Using CP2K 2026.2 at the LDA level, I obtained the change in volume per atom and distance to the site's neighbours for 12 point defects in crystals that contain germanium, as tabulated below.

| crystal | crystal structure | defect | change in volume (%) | mean distance to neighbours (Å) |
|---|---|---|---|---|
| GeSb4Te7 | P-3m1 | Bi-doped, cell of 36 atoms | −0.467 | 3.03 |
| Ge2As2Te5 | P-3m1 | 5% Bi | −0.547 | 2.91 |
| Ge3Sn2 | Cm | 12.5% In | −0.286 | 2.70 |
| Ti4Si7Ge | C2 | 14.3% Ga | 1.869 | 2.68 |
| Si3Ge2Sn | P3m1 | 25% Pb | 0.524 | 2.56 |
| Si2Ge3Sn | I-4m2 | In-doped, cell of 30 atoms | 0.078 | 2.55 |
| Ge2BiSbTe5 | R3m | 12.5% Cu | −1.058 | 2.52 |
| SiGe | zinc blende | 12.5% In | 3.716 | 2.51 |
| Ge | R-3m | 3.12% Ga, +1.6% biaxial strain in the (111) plane | 0.360 | 2.47 |
| Si4Ge5Sn3 | P3m1 | 11.1% Al | −1.179 | 2.42 |
| Si9Ge | Cm | 11.1% B | −8.920 | 2.04 |
| RbLaGe2O6 | P4/mmm | 8.33% N | 1.003 | 1.90 |

Sorting the crystals by change in volume per atom reveals no clear pattern in the distance to the site's neighbours. Among the crystals, 3 contain tellurium. Their mean distance to the site's neighbours is 2.82 Å, compared with 2.43 Å for the others.